Indium-doped crystals: calculated distance to the site's neighbours, change in volume per atom and substitution energy

The following table reports calculated distance to the site's neighbours, change in volume per atom and substitution energy for 18 indium-doped crystals, obtained with PBEsol in VASP.

```
crystal	crystal structure	defect	mean distance to neighbours (Å)	change in volume (%)	substitution energy (eV)
LiGaPb2O6	P-31m	In-doped, cell of 30 atoms	2.187	-0.7	-0.33
Zn4SiSnO8	I-4	In-doped, cell of 28 atoms	2.127	1.5	0.76
MgSnSb2	R3m	In-doped, cell of 28 atoms	2.879	-0.1	-0.01
Mg3B2O6	Pnnm	In-doped, cell of 44 atoms	2.321	2.8	5.25
LaCu4Pd	R3m	In-doped, cell of 24 atoms	2.844	2.3	1.20
MgScB4	Pmmm	In-doped, cell of 24 atoms	2.550	1.3	1.88
BaSi2	Pnma	In-doped, cell of 24 atoms	2.798	0.9	0.67
Ba3SrSi8	C2/m	In-doped, cell of 36 atoms	2.566	1.6	0.31
ZrZnO3	R3c	In-doped, cell of 40 atoms	2.210	2.3	1.81
Cu2ZnSnSe4	I-42m	In-doped, cell of 32 atoms	2.594	-0.2	-0.36
AlTlS2	P6_3/mmc	In-doped, cell of 32 atoms	2.572	2.1	1.50
ZnCd2Te3	P3m1	In-doped, cell of 24 atoms	2.925	3.1	0.78
MgCdS2	R-3m	In-doped, cell of 28 atoms	2.693	0.7	0.44
BaSrAl8	C2/m	In-doped, cell of 30 atoms	2.773	1.2	-0.06
LaZnPt2	P6_3/mmc	In-doped, cell of 24 atoms	2.720	1.9	0.41
SiC	wurtzite	In-doped, cell of 36 atoms	2.134	2.7	4.29
Al3Ga3As4P2	P3m1	In-doped, cell of 36 atoms	2.566	1.3	0.45
CdSnP2	R3m	In-doped, cell of 28 atoms	2.537	0.7	-0.34
```

Among the crystals considered, In-doped ZnCd2Te3 has the largest change in volume per atom (3.1 %), whereas In-doped LiGaPb2O6 has the smallest change in volume per atom (−0.7 %). In general, the change in volume per atom increases with the substitution energy, so that a higher substitution energy mostly goes along with a larger change in volume per atom.

For In-doped MgScB4 and In-doped ZnCd2Te3 the trend is reversed: In-doped MgScB4 has the higher substitution energy of the two (1.88 eV against 0.78 eV), while its change in volume per atom is smaller (1.3 % against 3.1 %). The 4 crystals that contain tin have a mean change in volume per atom of 0.5 %, compared with 1.7 % for the remaining crystals. Defect energies are reported for neutral defects, taking the pure elements as the source and sink of exchanged atoms.